Below are the change in volume per atom, distance to the site's neighbours and maximum gap near the Fermi level of 9 point defects in crystals that contain silicon, as calculated using PBEsol in Quantum ESPRESSO 7.5.

```
crystal    crystal structure                                          defect  change in volume (%)  mean distance to neighbours (Å)  max. gap near the Fermi level (eV)
SiCO4                     P1                      Ge-doped, cell of 24 atoms                   5.7                           1.7527                                 5.1
Si2GeO6                   C2                                         12.5% B                  -3.2                           1.4683                                 4.3
SiO2                      C2                                         4.17% N                   0.8                           1.6790                                 4.1
SiGeO4                  Pmmm                      Al-doped, cell of 36 atoms                  -0.4                           1.8643                                 3.3
SiBi12O20                I23                       H-doped, cell of 33 atoms                  -0.7                           2.2263                                 2.1
Zn2SiGeN4                 Pc                                         12.5% S                   8.9                           2.3103                                 1.8
SiC                     Imm2  6.25% N, −3% biaxial strain in the (110) plane                  -0.2                           1.8766                                 0.8
HfTiSi2C4               P3m1                      In-doped, cell of 32 atoms                   2.8                           2.2049                                 0.7
Si3Ge7                  Imm2                      Sb-doped, cell of 30 atoms                   2.7                           2.6297                                 0.3
```

On the whole, crystals with a larger distance to the site's neighbours have a smaller maximum gap near the Fermi level. H-doped SiBi12O20 and SiC with 6.25% N are an exception: the distance to the site's neighbours of H-doped SiBi12O20 is larger (2.2263 Å against 1.8766 Å), but its maximum gap near the Fermi level of 2.1 eV is larger than that of SiC with 6.25% N (0.8 eV). The 5 crystals that contain oxygen have a mean maximum gap near the Fermi level of 3.8 eV, against 0.9 eV for the remainder.